# Volume per atom, maximum atomic spin moment, density and degree of spin polarisation near the Fermi level across crystals of space group P4/mmm

Calculated volume per atom, maximum atomic spin moment, density and degree of spin polarisation near the Fermi level for 8 crystals of space group P4/mmm follow. Method: PBE, program: VASP 6.6.1.

```
crystal    volume per atom (Å³)  max. spin moment of an atom (μB)  density (g/cm³)  degree of spin polarisation (%)
FePdIr6                    14.3                               2.5           19.122                             28.4
Mn4Ni5Pt                   12.5                               3.5            9.400                              6.1
Mn2FeSnC                   11.7                               1.4            8.411                              8.2
MnFeCo2                    11.7                               3.1            8.143                             61.0
Mn2NiAg                    14.5                               3.7            7.918                             55.9
La2VRuO6                   12.3                               1.3            7.110                             67.8
Ba2TiCrO6                  12.6                               1.9            6.194                            100.0
SrFeS2N                    17.0                               1.5            4.321                             57.2
```

At the top of the degree of spin polarisation near the Fermi level range is Ba2TiCrO6 with 100.0 %. At the bottom is Mn4Ni5Pt with 6.1 %. Crystals with a higher density mostly have a lower degree of spin polarisation near the Fermi level. An exception: La2VRuO6 has a higher density than SrFeS2N (7.110 g/cm³, 4.321 g/cm³), while its degree of spin polarisation near the Fermi level of 67.8 % is higher than the 57.2 % of SrFeS2N. Mean degree of spin polarisation near the Fermi level: 32.8 % for the 4 crystals that contain manganese, 63.4 % for the rest. Whether all of these crystals can be made is not settled by calculations of this kind. Some are known only on paper.